Table of substitution energy and distance to the site's neighbours: iodine-doped crystals that contain selenium

The following table holds 10 iodine-doped crystals that contain selenium together with their substitution energy and distance to the site's neighbours, all calculated by me with PBEsol in VASP.

| crystal | crystal structure | defect | substitution energy (eV) | mean distance to neighbours (Å) |
|---|---|---|---|---|
| Bi2Sb2Te3Se3 | C2/m | I-doped, cell of 30 atoms | 0.14 | 3.1852 |
| SbAs3Te5Se | P1 | I-doped, cell of 30 atoms | -0.08 | 3.1438 |
| GeSnTeSe | R3m | I-doped, cell of 28 atoms | 0.31 | 3.1063 |
| Cd3Te2Se | P3m1 | I-doped, cell of 36 atoms | 0.60 | 3.0617 |
| MnSe | R-3m | I-doped, cell of 28 atoms | 0.90 | 2.9353 |
| Se | P3_121 | I-doped, cell of 27 atoms | 0.75 | 2.8214 |
| Al2SeS | – | I-doped, sheet, cell of 36 atoms | 1.51 | 2.7581 |
| PdTeSe | P3m1 | I-doped, cell of 27 atoms | 0.39 | 2.6867 |
| Al2Se3 | Cc | I-doped, cell of 30 atoms | 1.66 | 2.6518 |
| FeSe2 | Pnnm | I-doped, cell of 24 atoms | 1.49 | 2.5205 |

- Crystals with a larger distance to the site's neighbours mostly have a lower substitution energy.
- The tendency does not hold for I-doped MnSe and I-doped PdTeSe: although the distance to the site's neighbours of I-doped MnSe (2.9353 Å) is larger than that of I-doped PdTeSe (2.6867 Å), the substitution energy of I-doped MnSe (0.90 eV) is higher than that of I-doped PdTeSe (0.39 eV).
- Among these crystals, the substitution energy of I-doped Al2Se3 is highest, at 1.66 eV, while that of I-doped SbAs3Te5Se is lowest, at -0.08 eV.

I treat the defects as neutral and take the pure elements as the source and sink of exchanged atoms.